**Mean nearest-neighbour distance, surface energy and work function for a set of films with (10-10) faces**

We report the mean nearest-neighbour distance, surface energy and work function of 8 films with (10-10) faces, calculated at the PBEsol level with GPAW 26.7.0.

| crystal | crystal structure | film | mean nearest-neighbour distance (Å) | surface energy (J/m²) | work function (eV) |
|---|---|---|---|---|---|
| TiTaC2(10-10) | R-3m | 3.6 Å | 2.057 | 3.3 | 3.7 |
| CrTe(10-10) | NiAs type | 14.0 Å | 2.752 | 0.6 | 4.5 |
| PtSn(10-10) | NiAs type | 3.6 Å | 2.638 | 1.1 | 4.5 |
| Ag2F(10-10) | CdI2 type | 12.7 Å | 2.374 | 0.7 | 5.2 |
| LiNbS2(10-10) | P6_3/mmc | 8.7 Å | 2.450 | 1.6 | 4.4 |
| MoSiC2(10-10) | P6_3mc | 10.7 Å | 1.895 | 1.8 | 4.6 |
| GeSn(10-10) | NiAs type | 13.3 Å | 2.801 | 0.4 | 4.3 |
| In(10-10) | hcp | 11.6 Å | 3.214 | 0.4 | 3.9 |

We find the smallest mean nearest-neighbour distance for MoSiC2(10-10), 1.895 Å, and the largest for In(10-10), 3.214 Å. Where the mean nearest-neighbour distance is larger, the surface energy is usually lower. This does not hold for TiTaC2(10-10) and MoSiC2(10-10): TiTaC2(10-10) has the larger mean nearest-neighbour distance (2.057 Å against 1.895 Å), but its surface energy is higher (3.3 J/m² against 1.8 J/m²).